**Calculated minimum optical phonon frequency, volume per atom, elastic constant C13 and elastic constant C33 of crystals of space group P-3m1 that contain carbon**

Consider the 12 crystals of space group P-3m1 that contain carbon in the table below, whose minimum optical phonon frequency, volume per atom, elastic constant C13 and elastic constant C33 have been obtained from PET-MAD-S 1.6 calculations run in UPET.

```
crystal     min. optical phonon at Γ (cm⁻¹)  volume per atom (Å³)  C13 (GPa)  C33 (GPa)
Zr3C2                                   118                16.003      47.26      185.8
Zr4Al2CN                                 73                16.886      65.72      223.8
TiAlMoC                                  93                13.583      90.76      269.8
SrHfB2C2                                124                10.403     105.42      305.6
Ti3Al2W3C4                               55                12.378     134.60      324.0
V3WC4                                   118                 9.524     135.74      696.2
Zr6CN5                                   89                12.322     137.09      357.8
Hf2TaC3                                  94                11.975     144.94      399.6
Hf3TaNb2C6                               74                11.739     155.44      428.2
Ti6CN5                                  121                 9.666     163.66      423.8
HfTa2C3                                  98                11.507     175.39      362.8
ZrW2C3                                  104                11.135     203.04      441.3
```

- There is a general tendency for the volume per atom to be smaller in crystals whose minimum optical phonon frequency is higher, even if not every pair follows it.
- A case that runs against it is Zr3C2, whose minimum optical phonon frequency of 118 cm⁻¹ exceeds the 74 cm⁻¹ of Hf3TaNb2C6, while its volume per atom of 16.003 Å³ is larger than the value for Hf3TaNb2C6, 11.739 Å³.
- Averaging the minimum optical phonon frequency over the 3 crystals that contain aluminium gives 74 cm⁻¹, compared with 104 cm⁻¹ for the rest.